The table below lists the elastic constant C11 and Young's modulus of 13 crystals of three elements, calculated with PET-OMAD-S in UPET 0.3.1.

```
crystal                    C11 (GPa)  Young's modulus (GPa)
Ta4WC5 (I4/m)                 603.20                 385.09
AlWMo2 (P4_2/mmc)             464.26                 336.59
HfSiO4 (I4_1/amd)             418.21                 278.02
Hf5SiN8 (F-43m)               356.31                 275.66
BaZrO3 (cubic perovskite)     304.05                 231.14
Ga6PN5 (P3m1)                 254.28                 202.62
Ti2NbAl5 (P4/mmm)             172.21                 174.68
Ga2In5N7 (R3m)                225.55                 150.61
HfTi3Ge2 (I4mm)               156.44                 147.63
Sc5GaP6 (P4/mmm)              172.24                 120.53
GaIr2Bi (P-6m2)               166.77                 116.53
Al2InSb3 (I-4m2)               86.81                  63.67
HgRhPb4 (I422)                 86.94                  43.28
```

Ta4WC5 tops the table for Young's modulus with 385.09 GPa, while HgRhPb4 comes last with 43.28 GPa. Sorting the table by elastic constant C11 shows the Young's modulus generally increasing as well, with some exceptions. For Ga2In5N7 and Ti2NbAl5 the pattern is reversed: Ga2In5N7 has the higher elastic constant C11 (225.55 GPa vs 172.21 GPa) but the lower Young's modulus (150.61 GPa vs 174.68 GPa).